# Effective electron mass and band gap for crystals that contain lead

Set: 10 crystals that contain lead. Quantities: effective electron mass and band gap. Source: PBEsol calculations in ABINIT.

\begin{tabular}{lrrr}
\hline
crystal & structure & electron mass (mₑ) & band gap (eV) \\
\hline
CaMo2PbO8 & I-4 & 2.05 & 2.68 \\
WMoPb2O8 & I-4 & 1.12 & 2.78 \\
BaZr2PbO6 & Amm2 & 0.63 & 3.43 \\
SrPb2P2O8 & R-3m & 0.60 & 3.95 \\
BaSrTiPbO6 & Cm & 0.40 & 1.62 \\
Ba2TiPbO6 & Pmm2 & 0.30 & 0.39 \\
HfPbO3 & cubic perovskite & 0.26 & 2.40 \\
SnPbO3 & P4mm & 0.26 & 1.14 \\
Ba2ZrPbO6 & P4/mmm & 0.20 & 0.49 \\
Pb2TeS & Pmm2 & 0.18 & 0.33 \\
\hline
\end{tabular}

A larger band gap usually goes with a larger effective electron mass in this table. Not all pairs follow the trend. SrPb2P2O8 has a larger band gap than CaMo2PbO8 (3.95 eV vs. 2.68 eV). Its effective electron mass is smaller, though: 0.60 mₑ vs. 2.05 mₑ. Top of the range in effective electron mass: CaMo2PbO8, 2.05 mₑ. Bottom: Pb2TeS, 0.18 mₑ.